Crystals of space group Fmm2 that contain sulfur compared by Poisson's ratio, lattice parameter c, effective electron mass and lattice parameter b

This table contains calculated values of Poisson's ratio, lattice parameter c, effective electron mass and lattice parameter b for 8 crystals of space group Fmm2 that contain sulfur. All calculations were done in the unnamed code using PBEsol.

| crystal | Poisson's ratio | c (Å) | electron mass (mₑ) | b (Å) |
|---|---|---|---|---|
| TiZnCu2Se2S2 | 0.398 | 10.674 | 1.11 | 7.7024 |
| CdCu2SiSe2S2 | 0.339 | 10.535 | 0.13 | 7.8541 |
| MgCu2SiSe2S2 | 0.340 | 10.423 | 0.18 | 7.8051 |
| GaCd2AgSe2S2 | 0.364 | 11.347 | 0.08 | 8.3272 |
| Cu2HgSiSe2S2 | 0.341 | 10.542 | 0.10 | 7.8838 |
| Mg2ZnHgTe2S2 | 0.345 | 11.779 | 0.13 | 8.6164 |
| Zn2AlAgSe2S2 | 0.338 | 10.928 | 0.15 | 7.9611 |
| MgAg2GeSe2S2 | 0.379 | 11.605 | 0.09 | 8.1440 |

For most crystals in the table, a larger lattice parameter b corresponds to a smaller effective electron mass. The trend is broken by Mg2ZnHgTe2S2 and MgAg2GeSe2S2. With 8.6164 Å, Mg2ZnHgTe2S2 has a larger lattice parameter b than MgAg2GeSe2S2 with 8.1440 Å, but the effective electron mass of Mg2ZnHgTe2S2 (0.13 mₑ) is larger than that of MgAg2GeSe2S2 (0.09 mₑ).

The largest effective electron mass in the table is that of TiZnCu2Se2S2, 1.11 mₑ, and the smallest is that of GaCd2AgSe2S2, 0.08 mₑ. For the 3 crystals that contain zinc, the mean effective electron mass is 0.46 mₑ. The rest have a mean of 0.12 mₑ.